### Overview of densities for crystals of two elements

I've put the densities of 14 crystals of two elements into the table below. The figures come from optB88-vdW calculations run in SIESTA. Just to be clear, the mean atomic masses are not computed results but are simply derived from the formulae.

| crystal | density (g/cm³) | mean atomic mass (u) |
|---|---|---|
| Ir7W (Fm-3m) | 21.5 | 191.2 |
| SbTe4 (P4/mcc) | 6.1 | 126.4 |
| TaGa3 (I4/mmm) | 9.9 | 97.5 |
| KSb2 (cubic Laves) | 4.6 | 94.2 |
| MnPd (CsCl type) | 8.9 | 80.7 |
| TiPd (Pmma) | 8.2 | 77.1 |
| SiSe2 (Cc) | 3.7 | 62.0 |
| ZrSi (Cmmm) | 5.3 | 59.7 |
| Sb2O3 (Pccn) | 5.8 | 58.3 |
| NbN (NiAs type) | 8.2 | 53.5 |
| GaP (Fmm2) | 3.4 | 50.3 |
| ZnS (zinc blende) | 4.0 | 48.7 |
| MnO (rock salt) | 5.4 | 35.5 |
| BP (Fmm2) | 2.0 | 20.9 |

The table suggests that the mean atomic mass tends to be higher in crystals whose density is higher, at least as a rule. There are exceptions, such as NbN compared with KSb2. The density is higher for NbN, at 8.2 g/cm³ rather than 4.6 g/cm³, and yet the mean atomic mass is lower, at 53.5 u rather than 94.2 u. KSb2 has heavier atoms than NbN and yet is less dense. That is entirely down to the space they occupy, a volume per atom of 33.838 Å³ against 10.867 Å³.